**Crystals that contain indium: longitudinal speed of sound and elastic constant C13**

The table below gathers 10 crystals that contain indium and gives their longitudinal speed of sound and elastic constant C13, all calculated with PBEsol in Quantum ESPRESSO.

| crystal | structure | longitudinal speed of sound (km/s) | C13 (GPa) |
|---|---|---|---|
| GaInCdSe4 | I-4 | 3.3 | 26.8 |
| InAlSb2 | P3m1 | 4.0 | 25.2 |
| KInS2 | R-3m | 4.6 | 27.3 |
| AlInAsP | P3m1 | 5.2 | 36.5 |
| ScInN2 | I-42d | 6.2 | 126.7 |
| MgTiIn2N4 | P-6m2 | 6.2 | 92.3 |
| ScInO3 | R3c | 6.9 | 118.9 |
| ScInO3 | R-3 | 6.9 | 117.5 |
| AlInO3 | R32 | 7.3 | 122.0 |
| Al2Ga3InN6 | P-4m2 | 7.5 | 146.8 |

Broadly speaking, a higher longitudinal speed of sound goes hand in hand with a higher elastic constant C13 in this table. Not every crystal follows suit. Although ScInO3 (R3c) exceeds ScInN2 in longitudinal speed of sound, with 6.9 km/s against 6.2 km/s, its elastic constant C13 of 118.9 GPa is lower than that of ScInN2, which is 126.7 GPa. Among the 3 entries that contain oxygen, the mean longitudinal speed of sound is 7.0 km/s, while for the others it is 5.3 km/s.